This table covers 8 crystals that contain tellurium. Their maximum zone-centre phonon frequency without LO shift, transverse speed of sound and elastic constant C33 come from MACE-MPA-0 calculations run in MACE.

\begin{tabular}{lrrrr}
\hline
crystal & structure & max. phonon at Γ, no LO shift (cm⁻¹) & transverse speed of sound (km/s) & C33 (GPa) \\
\hline
LiInTe2 & P3m1 & 373.6 & 1.440 & 32.87 \\
HfSn3Te8 & R-3m & 146.4 & 1.312 & 38.37 \\
TlCuTe2 & P-4m2 & 145.8 & 1.252 & 48.64 \\
Mg3HgTe2S2 & P3m1 & 347.5 & 1.862 & 57.79 \\
Mg6TeSe4S & P3m1 & 350.9 & 2.290 & 69.28 \\
CuPbTe2 & P4/mmm & 119.7 & 1.448 & 71.91 \\
Mg6TeS5 & P3m1 & 366.7 & 2.526 & 72.62 \\
Mg8TeSe3S4 & P3m1 & 376.3 & 2.451 & 81.92 \\
\hline
\end{tabular}

Of all entries, Mg6TeS5 reaches the highest transverse speed of sound (2.526 km/s) and TlCuTe2 the lowest (1.252 km/s). In most pairs, the crystal with the higher elastic constant C33 also has the higher transverse speed of sound. TlCuTe2 and LiInTe2 run against this tendency: TlCuTe2 has the higher elastic constant C33 (48.64 GPa against 32.87 GPa), yet its transverse speed of sound is lower, 1.252 km/s against 1.440 km/s. Split by whether they contain sulfur, the crystals differ in mean transverse speed of sound: 2.282 km/s for those 4, 1.363 km/s for the others.